## Electron affinity, minimum direct gap and ionisation energy in a set of films that contain gallium

Here are 10 films that contain gallium. The columns show electron affinity, minimum direct gap and ionisation energy. These are calculated values. The method is HSE06@PBE, and the program is GPAW. These calculations used fixed structures. They had been relaxed earlier with PBEsol.

\begin{tabular}{lrrrrr}
\hline
crystal & crystal structure & film & electron affinity (eV) & minimum direct gap (eV) & ionisation energy (eV) \\
\hline
AlGaO3(11-20) & R3c & 4.9 Å & 4.4 & 3.7 & 8.1 \\
Al2GaN3(010) & Imm2 & 9.4 Å & 3.1 & 3.7 & 6.6 \\
GaAl3N4(11-20) & P3m1 & 7.8 Å & 2.9 & 3.7 & 6.6 \\
Ga3AlN4(010) & Cm & 4.7 Å & 3.7 & 2.7 & 6.4 \\
Ga3NO3(0001) & P6\_3/m & 7.8 Å & 4.3 & 2.1 & 6.3 \\
Al4GaP5(100) & Imm2 & 5.8 Å & 5.0 & 1.3 & 6.0 \\
Ga3As2P(100) & Pmn2\_1 & 5.9 Å & 4.7 & 1.4 & 5.5 \\
Ga2In2SbAsP2(11-20) & – & 8 Å, Sb at the surface & 3.5 & 2.1 & 5.3 \\
GaAs(110) & zinc blende & 10.0 Å & 4.0 & 1.7 & 5.3 \\
GaAlSb2(11-20) & R3m & 13.0 Å & 3.8 & 1.4 & 4.9 \\
\hline
\end{tabular}

The ionisation energy tends to follow the minimum direct gap. Crystals whose minimum direct gap is larger mostly have an ionisation energy that is higher. Ga2In2SbAsP2(11-20) and Al4GaP5(100) break this trend. Ga2In2SbAsP2(11-20) has the larger minimum direct gap of the two, 2.1 eV against 1.3 eV. Yet its ionisation energy is lower: 5.3 eV against 6.0 eV. 4 of the crystals contain nitrogen. Their mean minimum direct gap is 3.1 eV. For the others it is 1.9 eV.